Degree of spin polarisation near the Fermi level, formation energy and mean nearest-neighbour distance for a set of crystals of three elements

The table below lists degree of spin polarisation near the Fermi level, formation energy and mean nearest-neighbour distance for 17 crystals of three elements. All values were calculated at the PBEsol level with VASP 6.6.1.

```
crystal    structure  degree of spin polarisation (%)  formation energy (eV/atom)  mean nearest-neighbour distance (Å)
Co2CuAg3        P2/m                               67                      0.3653                                 2.57
Ni2CuIr3        P3m1                               13                      0.1156                                 2.55
Mn2SbAs        P-6m2                               24                     −0.0857                                 2.54
FeCoTe2         Imm2                                8                     −0.0627                                 2.53
Co2NiPt          R3m                               68                      0.0359                                 2.46
Co3Ni3Pt2         Pm                               71                      0.0375                                 2.46
FeCo6Sb       P4/mmm                               52                      0.0495                                 2.46
ZnCo2Ge      Heusler                               21                     −0.2034                                 2.45
MnCo2Ni       P4/mmm                               40                      0.0188                                 2.44
Co6CuPd         Pmm2                               68                      0.0639                                 2.43
MnFeP          P-62m                               46                     −0.6289                                 2.29
FeCuSi2       Pmn2_1                               17                     −0.2664                                 2.29
Mn2NiO3        P-3m1                               31                     −0.9992                                 2.12
Fe3CoB2         Fmm2                                4                     −0.3680                                 2.11
Zn2CuO3        I-4m2                               51                     −1.1025                                 1.96
FeCoB2        Pmc2_1                               63                     −0.4532                                 1.95
MnCuB8          C2/m                                3                      0.1276                                 1.77
```

Of the crystals listed, Co3Ni3Pt2 has the highest degree of spin polarisation near the Fermi level, at 71 %, and MnCuB8 the lowest, at 3 %. The degree of spin polarisation near the Fermi level and the mean nearest-neighbour distance show no consistent trend with respect to each other here.